### Calculated elastic constant C33, shear modulus and maximum zone-centre phonon frequency without LO shift for crystals of two elements

The table lists elastic constant C33, shear modulus and maximum zone-centre phonon frequency without LO shift for 13 crystals of two elements, calculated with PET-OMAD-S in UPET 0.3.1.

```json
[
  {"crystal": "SiC", "structure": "P6_3mc", "C33 (GPa)": 524, "shear modulus (GPa)": 175.84, "max. phonon at Γ, no LO shift (cm⁻¹)": 910.5},
  {"crystal": "VAs", "structure": "NiAs type", "C33 (GPa)": 313, "shear modulus (GPa)": 97.86, "max. phonon at Γ, no LO shift (cm⁻¹)": 319.1},
  {"crystal": "TaAs", "structure": "I4_1md", "C33 (GPa)": 231, "shear modulus (GPa)": 90.30, "max. phonon at Γ, no LO shift (cm⁻¹)": 263.7},
  {"crystal": "ZnPt", "structure": "P4/mmm", "C33 (GPa)": 231, "shear modulus (GPa)": 67.16, "max. phonon at Γ, no LO shift (cm⁻¹)": 201.3},
  {"crystal": "AgPt", "structure": "P-3m1", "C33 (GPa)": 272, "shear modulus (GPa)": 60.36, "max. phonon at Γ, no LO shift (cm⁻¹)": 184.8},
  {"crystal": "Pd5Pt3", "structure": "R-3m", "C33 (GPa)": 331, "shear modulus (GPa)": 51.78, "max. phonon at Γ, no LO shift (cm⁻¹)": 239.1},
  {"crystal": "ZrPd2", "structure": "I4/mmm", "C33 (GPa)": 249, "shear modulus (GPa)": 41.77, "max. phonon at Γ, no LO shift (cm⁻¹)": 178.7},
  {"crystal": "SiO2", "structure": "P3_121", "C33 (GPa)": 91, "shear modulus (GPa)": 39.98, "max. phonon at Γ, no LO shift (cm⁻¹)": 1124.8},
  {"crystal": "TiAl4", "structure": "I4/mmm", "C33 (GPa)": 144, "shear modulus (GPa)": 37.93, "max. phonon at Γ, no LO shift (cm⁻¹)": 291.3},
  {"crystal": "SiO2", "structure": "P4_12_12", "C33 (GPa)": 40, "shear modulus (GPa)": 37.87, "max. phonon at Γ, no LO shift (cm⁻¹)": 1165.0},
  {"crystal": "InP", "structure": "wurtzite", "C33 (GPa)": 119, "shear modulus (GPa)": 29.91, "max. phonon at Γ, no LO shift (cm⁻¹)": 320.6},
  {"crystal": "Ge2Sn", "structure": "I4_1/amd", "C33 (GPa)": 79, "shear modulus (GPa)": 26.96, "max. phonon at Γ, no LO shift (cm⁻¹)": 244.4},
  {"crystal": "CdAs2", "structure": "I4_122", "C33 (GPa)": 81, "shear modulus (GPa)": 18.68, "max. phonon at Γ, no LO shift (cm⁻¹)": 246.5}
]
```

In most pairs of crystals, the one with the higher shear modulus also has the higher elastic constant C33. A departure from this pattern is seen for TaAs and Pd5Pt3. Their shear moduli are 90.30 GPa and 51.78 GPa, so TaAs has the higher shear modulus, but the elastic constants C33 are 231 GPa and 331 GPa, so the elastic constant C33 of TaAs is lower. Likewise, SiO2 (P4_12_12) has the higher shear modulus when set against CdAs2, at 37.87 GPa versus 18.68 GPa, while its elastic constant C33, at 40 GPa, is lower than the 81 GPa of CdAs2. In shear modulus, the table spans from CdAs2, at 18.68 GPa, up to SiC, at 175.84 GPa.